## Results for crystals of space group I-4: elastic constant C13 and maximum zone-centre phonon frequency without LO shift

This table collects our PET-OMAD-S results for the elastic constant C13 and maximum zone-centre phonon frequency without LO shift of 8 crystals of space group I-4. We run all calculations in UPET 0.3.1.

```
crystal     C13 (GPa)  max. phonon at Γ, no LO shift (cm⁻¹)
GaCu2BS4         79.5                                 609.8
CdCu2SiSe4       57.9                                 372.9
Zn2SiSnBi4       35.4                                 281.9
CaMgW2Se8        30.5                                 309.3
Ga2CdSe4         29.4                                 249.0
Li2CdSiTe4       23.5                                 355.3
AlCdSbS4         21.3                                 426.3
TiZnCdSe4        21.2                                 328.4
```

In this table, maximum zone-centre phonon frequency without LO shift and elastic constant C13 show no clear relation. GaCu2BS4 has the highest elastic constant C13 in the table, 79.5 GPa, and TiZnCdSe4 has the lowest elastic constant C13, 21.2 GPa. Averaged over the 5 crystals that contain cadmium, the elastic constant C13 is 30.7 GPa, against 48.5 GPa for the remaining crystals.